**Computed ionisation energy and mean nearest-neighbour distance for films with (111) faces that contain bromine**

The table lists 7 films with (111) faces that contain bromine with their ionisation energy and mean nearest-neighbour distance. All values were calculated with PBEsol in GPAW.

```
crystal        crystal structure                               film  ionisation energy (eV)  mean nearest-neighbour distance (Å)
Si3Br(111)                     –   9 Å, H-capped, Br at the surface                   5.294                                 2.29
Si4Br(111)                     –  13 Å, H-capped, Br at the surface                   5.291                                 2.30
Ge3Br(111)                     –  10 Å, H-capped, Br at the surface                   5.402                                 2.39
Ge4Br(111)                     –  13 Å, H-capped, Br at the surface                   5.420                                 2.40
Rb2SnBr6(111)              Fm-3m                              6.1 Å                   6.379                                 2.82
Cs2SnBr6(111)              Fm-3m                             12.5 Å                   6.266                                 2.87
CaBrCl(111)                    –             8 Å, Br at the surface                   7.411                                 2.90
```

In general, a larger mean nearest-neighbour distance goes with a higher ionisation energy. Compare Si4Br(111) with Si3Br(111). The mean nearest-neighbour distance is 2.30 Å for Si4Br(111) and 2.29 Å for Si3Br(111). The ionisation energy is 5.291 eV for Si4Br(111) and 5.294 eV for Si3Br(111), so it is lower for the crystal with the larger mean nearest-neighbour distance. At the top of the range in mean nearest-neighbour distance is CaBrCl(111), with 2.90 Å. At the bottom is Si3Br(111), with 2.29 Å.